**Computed electron affinity, ionisation energy and band gap for films that contain copper**

The electron affinity, ionisation energy and band gap in this table came from rev-vdW-DF2 calculations run in CP2K, one for each of the 8 films that contain copper. The structures we used had already been relaxed with PBEsol, a different method from the one used here.

```
crystal	crystal structure	film	electron affinity (eV)	ionisation energy (eV)	band gap (eV)
Ba2Cu2O3(100)	–	13 Å, Ba at the surface	2.0	3.7	1.742
BaSrCu2O3(100)	–	13 Å, Sr at the surface	2.5	4.1	1.638
BaCaCu2O3(100)	–	13 Å, Ca at the surface	2.8	4.3	1.581
BaCu2S2(100)	I4/mmm	7.7 Å	3.5	3.9	0.424
BaCu2PbO3(100)	–	13 Å, Pb at the surface	3.6	4.6	1.049
GaCuSe2(110)	I-42d	4.0 Å	3.9	5.7	1.786
ScCuSe2(110)	I-42d	4.0 Å	3.9	5.6	1.722
Cu2GeTe3(100)	Imm2	4.3 Å	4.1	4.6	0.474
```

For electron affinity, the range ran from 2.0 eV for Ba2Cu2O3(100) up to 4.1 eV for Cu2GeTe3(100). When we lined up ionisation energy against electron affinity, the crystals with a higher ionisation energy mostly had a larger electron affinity too, though not in every case. One exception was GaCuSe2(110) against Cu2GeTe3(100). GaCuSe2(110) had the higher ionisation energy (5.7 eV against 4.6 eV), yet its electron affinity was smaller, 3.9 eV against 4.1 eV.